**Computed maximum atomic spin moments of crystals that contain manganese**

The following maximum atomic spin moments of 14 crystals that contain manganese were calculated with VASP 6.6.1 at the BLYP level. Structures used here come from an earlier relaxation with PBE. The mean atomic mass is not a calculated result but follows from the formula. Not every crystal listed here has necessarily been made. Some are known only from calculations, which cannot show whether synthesis is possible.

| crystal | structure | mean atomic mass (u) | max. spin moment of an atom (μB) |
|---|---|---|---|
| CaMnO2 | I4_1/amd | 31.8 | 4.397 |
| MnHI | P6_3/mmc | 60.9 | 4.313 |
| CaMnSe2 | I4_1/amd | 63.2 | 4.271 |
| Mn2TeSe | P-6m2 | 79.1 | 3.924 |
| CsMn2Bi2 | I4/mmm | 132.1 | 3.845 |
| MnPtSb | half-Heusler | 123.9 | 3.811 |
| MnFe2Co7Pt2 | Pmm2 | 80.8 | 3.291 |
| Sr2MnCoO5 | P4/mmm | 41.0 | 2.898 |
| CsMnAs2Te7 | C2 | 111.9 | 2.745 |
| Ti2NbMn3P6 | P-31m | 44.9 | 2.366 |
| TiMnP2 | P-3m1 | 41.2 | 2.252 |
| NbMnP2 | P-3m1 | 52.4 | 2.003 |
| CsMn2B2 | I4/mmm | 52.9 | 1.994 |
| CsMn2P2 | I4/mmm | 60.9 | 1.844 |

The mean atomic mass and the maximum atomic spin moment show no clear relation in this table. For the 4 crystals that contain phosphorus, the mean maximum atomic spin moment comes to 2.116 μB, while the other crystals give 3.549 μB. Among these crystals, the largest maximum atomic spin moment belongs to CaMnO2 and the smallest maximum atomic spin moment to CsMn2P2.